For 7 crystals of space group P-4m2 that contain nitrogen, I calculated band gaps with PBE in Elk 10.4.9, and the table collects them. All calculations start from structures already relaxed with PBEsol. Unlike the other columns, the mean atomic mass follows from the formula alone.

```
crystal   band gap (eV)  mean atomic mass (u)
In2SbN             0.00                 91.35
In2AsN             0.00                 79.64
InBN2              0.85                 38.41
RbTiCuN2           0.88                 44.98
ScInN2             1.32                 46.95
ScGaN2             1.96                 35.67
ScAlN2             2.17                 24.99
```

Going down the group in ScAlN2 2.17 eV, ScGaN2 1.96 eV, ScInN2 1.32 eV, the band gap falls at every step. Mostly, the crystals with a higher mean atomic mass show a smaller band gap. Compare ScInN2 with InBN2: ScInN2 has the higher mean atomic mass, 46.95 u against 38.41 u, while its band gap of 1.32 eV is larger than the 0.85 eV of InBN2.